## The formation energies of crystals that contain indium

Calculated values of the formation energies are given below for 13 crystals that contain indium. They were obtained with r2SCAN, using GPAW 26.7.0. The column of mean atomic masses is derived from the formulae and does not depend on the calculations.

```
crystal	formation energy (eV/atom)	mean atomic mass (u)
InTl7Te4 (P3m1)	-0.329	171.32
InPbBiTe4 (I-4m2)	-0.235	148.77
In5Ag4Au2Sn (Cm)	-0.030	126.52
InCu2Au2Sn (I4mm)	-0.117	125.76
InCuAu (P-6m2)	-0.036	125.11
GaInBiAs (P-4m2)	-0.177	117.11
Ga2In2Sb3As (Pmm2)	-0.258	101.16
In4TeSe2S (Fmm2)	-0.510	97.11
In3Ni2Cu3Pd4 (P3m1)	-0.219	89.85
GaInAs2 (Cm)	-0.410	83.60
AlIn2P3 (Cc)	-0.500	58.26
Al4In2As3P3 (Cm)	-0.572	54.60
Al3InPN3 (Pm)	-0.881	33.60
```

The values of the formation energy extend from -0.881 eV/atom, obtained for Al3InPN3, up to -0.030 eV/atom, obtained for In5Ag4Au2Sn. Crystals with a higher formation energy tend to have a higher mean atomic mass as well. The tendency does not hold for InCuAu and InTl7Te4. Here InCuAu has the higher formation energy (-0.036 eV/atom, against -0.329 eV/atom for InTl7Te4), but its mean atomic mass, 125.11 u, is lower than the 171.32 u found for InTl7Te4. Another deviation is observed for InCu2Au2Sn and InPbBiTe4. Of the two, the higher formation energy belongs to InCu2Au2Sn, at -0.117 eV/atom against -0.235 eV/atom, whereas the mean atomic mass of InCu2Au2Sn is lower, at 125.76 u against 148.77 u. Of the crystals listed, 3 contain phosphorus. Their mean formation energy is -0.651 eV/atom, against -0.232 eV/atom for the others.